Each row is one of 18 crystals of space group I-4m2, and the columns give the density of states near the Fermi level and mean nearest-neighbour distance. The numbers are calculated, using r2SCAN as implemented in VASP.

\begin{tabular}{lrr}
\hline
crystal & DOS within 0.2 eV of the Fermi level (states/eV per atom) & mean nearest-neighbour distance (Å) \\
\hline
WMoN & 0.590 & 2.104 \\
Si5C & 0.031 & 2.167 \\
AlIn2SbN2 & 0.273 & 2.210 \\
AlIn2PN2 & 0.062 & 2.133 \\
TaSi2C3 & 0.359 & 1.936 \\
Si5Ge2C3 & 0.168 & 2.028 \\
In2BSb2As & 0.058 & 2.517 \\
Au4IN & 0.136 & 2.239 \\
NbSi2C3 & 0.445 & 1.934 \\
ZrPtRuSi2 & 0.350 & 2.481 \\
TiSi & 0.352 & 2.513 \\
TlAuTe2 & 0.574 & 2.893 \\
Ge2SnPb2C & 0.230 & 2.521 \\
TiMoN & 0.469 & 2.092 \\
LuCoCuP2 & 0.291 & 2.396 \\
Ge3SnPb2 & 0.103 & 2.709 \\
AlSb & 0.361 & 2.826 \\
AlIn2Sb2N & 0.184 & 2.468 \\
\hline
\end{tabular}

Sorting by mean nearest-neighbour distance tells you little about the density of states near the Fermi level. The two don't follow each other in any obvious way in this set.